Point defects in crystals that contain zirconium: gap between filled and empty levels and maximum atomic spin moment

Calculations with LDA in VASP 6.6.1 gave the gap between filled and empty levels and maximum atomic spin moment listed here. The table holds 10 point defects in crystals that contain zirconium. The crystal structures were relaxed beforehand with r2SCAN.

```
crystal    crystal structure                            defect  gap between filled and empty levels (eV)  max. spin moment of an atom (μB)
Zr2HfTiO8              I-42m        Nb-doped, cell of 60 atoms                                     0.407                             0.718
ZrO2                I4_1/amd         N-doped, cell of 30 atoms                                     0.386                             0.480
Mg2ZrO4                I-42d                           12.5% N                                     0.324                             0.510
ZrSn2S6                    –                    8.33% P, sheet                                     0.225                             0.256
Zr3TiO8                P-43m        Bi-doped, cell of 48 atoms                                     0.209                             0.195
Ba4Zr3O10             I4/mmm        Cs-doped, cell of 34 atoms                                     0.000                             0.244
Zr3Si3N8                  R3        Ge-doped, cell of 28 atoms                                     0.000                             0.112
ZrSiO4                I4_1/a        In-doped, cell of 60 atoms                                     0.000                             0.063
ZrHfO4                 I-4m2                             20% Y                                     0.000                             0.107
ZrHf2GeO8              I-42m  F interstitial, cell of 25 atoms                                     0.000                             0.166
```

As a rule, a larger gap between filled and empty levels comes with a larger maximum atomic spin moment. The rule is not strict. N-doped ZrO2 and Mg2ZrO4 with 12.5% N are one exception. The gap between filled and empty levels of N-doped ZrO2 is larger (0.386 eV against 0.324 eV). But its maximum atomic spin moment is smaller (0.480 μB against 0.510 μB).